For 6 crystals of space group Pmm2 that contain phosphorus we list here the band gaps, which were obtained from calculations with HSE06, carried out in the unnamed code. The geometries on which these values rest were obtained earlier by relaxation with r2SCAN. The mean atomic mass in the table is not a result of the calculations but follows directly from the chemical formula.

```
crystal    band gap (eV)  mean atomic mass (u)
GaIn5AsP5           1.22                 72.80
GaIn5SbP5           0.75                 76.70
In3As2P             0.66                 87.55
Ta2WMoP4            0.00                 95.70
TaWMo2P4            0.00                 85.07
GaIn5BiP5           0.00                 83.97
```

The series GaIn5AsP5 1.22 eV, GaIn5SbP5 0.75 eV, GaIn5BiP5 0.00 eV differs only in one element, taken from successively lower rows of the same group, and the band gap drops at every step. A tendency can be seen between the two properties, in that a higher mean atomic mass usually comes with a smaller band gap.

A departure from this tendency is seen for In3As2P and GaIn5BiP5. Of the two, In3As2P has the higher mean atomic mass, 87.55 u compared with 83.97 u, whereas its band gap, 0.66 eV, is larger than the 0.00 eV of GaIn5BiP5. The 3 crystals that contain gallium have a mean band gap of 0.66 eV, whereas the others average 0.22 eV.

Calculations of this kind do not show whether all of these crystals can actually be made, and some of them exist only on paper.